### Films that contain gallium compared by electron affinity and mean nearest-neighbour distance

We start from 15 films that contain gallium. For each of them the table gives the electron affinity and mean nearest-neighbour distance, calculated at the PBE level with GPAW.

| crystal | crystal structure | film | electron affinity (eV) | mean nearest-neighbour distance (Å) |
|---|---|---|---|---|
| TaGaC2(11-20) | R3m | 3.4 Å | 3.4 | 1.97 |
| Ga3AlAs4(010) | Cm | 4.1 Å | 3.7 | 2.43 |
| GaAlAs2(100) | Pmn2_1 | 4.1 Å | 3.7 | 2.43 |
| LiGaS2(11-20) | R3m | 5.4 Å | 3.8 | 2.31 |
| GaIn2Sb2As(11-20) | P3m1 | 4.5 Å | 3.8 | 2.64 |
| GaInSb2(11-20) | R3m | 4.5 Å | 3.8 | 2.70 |
| Ga3SbAs2(100) | I-4m2 | 4.2 Å | 3.9 | 2.48 |
| GaAlSb2(11-20) | R3m | 8.8 Å | 4.0 | 2.68 |
| Ga2S3(010) | Cc | 6.6 Å | 4.1 | 2.28 |
| GaAs(110) | zinc blende | 14.2 Å | 4.1 | 2.48 |
| Ga2Se3(010) | Cc | 18.0 Å | 4.2 | 2.41 |
| GaInSbAs(100) | Pmm2 | 15.3 Å | 4.2 | 2.63 |
| GaCuSe2(110) | I-42d | 10.0 Å | 4.3 | 2.41 |
| Li5Ga5Te8Se2(11-20) | – | 11 Å, Se at the surface | 4.5 | 2.53 |
| Ga5Sb2As3(010) | Cm | 6.3 Å | 4.6 | 2.53 |

No crystal in the table exceeds Ga5Sb2As3(010) in electron affinity (4.6 eV), and none falls below TaGaC2(11-20) (3.4 eV). Sorting the crystals by electron affinity does not bring any order into the mean nearest-neighbour distance. Among the crystals that contain selenium, 3 in number, the electron affinity averages 4.3 eV. The other crystals average 3.9 eV.